## Table of lattice parameter a, elastic constant C12 and density, crystals with the rock-salt structure that contain tellurium

The table lists lattice parameter a, elastic constant C12 and density for 8 crystals with the rock-salt structure that contain tellurium, calculated with PBE in Quantum ESPRESSO.

| crystal | a (Å) | C12 (GPa) | density (g/cm³) |
|---|---|---|---|
| SrTe | 6.7127 | 10.98 | 4.73 |
| ZnTe | 5.7613 | 36.98 | 6.70 |
| YTe | 6.1646 | 15.92 | 6.14 |
| CrTe | 5.7336 | 25.20 | 6.33 |
| CdTe | 6.1205 | 28.78 | 6.95 |
| CaTe | 6.3929 | 14.48 | 4.26 |
| MgTe | 5.9758 | 24.44 | 4.73 |
| BaTe | 7.0705 | 9.49 | 4.98 |

As a rule, the elastic constant C12 is lower in crystals whose lattice parameter a is larger. ZnTe and CrTe go against this tendency. ZnTe has the larger lattice parameter a (5.7613 Å against 5.7336 Å), yet its elastic constant C12 is higher: 36.98 GPa against 25.20 GPa.

Replacing one element by the next heavier one in its group lowers elastic constant C12 each time: MgTe 24.44 GPa, CaTe 14.48 GPa, SrTe 10.98 GPa, BaTe 9.49 GPa. The highest elastic constant C12 in the table belongs to ZnTe (36.98 GPa), the lowest to BaTe (9.49 GPa).